Using VASP 6.6.1 at the PBEsol level, we obtain the lattice parameter a and minimum direct gap for 6 crystals of space group Pmn2_1 that contain chlorine. The table below summarizes them. The formula of each crystal fixes its mean atomic mass, so this column is not a computed result.

```
crystal     mean atomic mass (u)  a (Å)  minimum direct gap (eV)
FeAsCl                        55   3.39                      0.4
FePCl                         41   3.25                      0.6
Ga2AsCl                       62   3.95                      1.0
CsRbPb2Cl6                    85   4.39                      3.3
LiCuCl2                       35   3.81                      1.6
In2SbCl                       97   4.52                      0.5
```

- Crystals with a higher mean atomic mass mostly have a larger lattice parameter a as well.
- One exception concerns FeAsCl and LiCuCl2: FeAsCl has the higher mean atomic mass, 55 u compared with 35 u, but its lattice parameter a, 3.39 Å, is smaller than the 3.81 Å of LiCuCl2.
- Among these crystals, In2SbCl has the largest lattice parameter a, 4.52 Å, and FePCl the smallest, 3.25 Å.